The following table holds the electron mean free path at 300 K, density and c-axis phonon-limited resistivity at 300 K of 13 crystals of space group P4/mmm that contain silver. Each value was obtained from an r2SCAN calculation in the unnamed plane-wave code.

| crystal | electron mean free path at 300 K (nm) | density (g/cm³) | c-axis phonon-limited resistivity at 300 K (μΩ cm) |
|---|---|---|---|
| Cu5Ag | 34.3 | 9.46 | 2.3 |
| Al3Ni2Ag | 17.0 | 6.43 | 8.0 |
| Al5Ag | 15.6 | 4.16 | 8.8 |
| Al3Co2Ag | 15.4 | 6.57 | 10.6 |
| SrAgO2 | 15.3 | 6.38 | 465.5 |
| In4NiAg | 14.9 | 8.03 | 9.7 |
| InAg2Au | 14.8 | 11.90 | 7.2 |
| In4AgAu | 13.6 | 8.88 | 9.0 |
| In2Ag | 11.2 | 8.15 | 11.8 |
| AgPt5 | 5.9 | 19.25 | 26.9 |
| TiAl2Ag | 5.6 | 5.40 | 28.8 |
| Y3Zn2Ag | 3.4 | 6.08 | 58.0 |
| Ti2CuAg | 2.4 | 7.18 | 44.7 |

Where the c-axis phonon-limited resistivity at 300 K is higher, the electron mean free path at 300 K is usually shorter. The tendency does not hold for SrAgO2 and In2Ag. Although the c-axis phonon-limited resistivity at 300 K is higher for SrAgO2, at 465.5 μΩ cm compared with 11.8 μΩ cm, its electron mean free path at 300 K of 15.3 nm is longer than the 11.2 nm of In2Ag.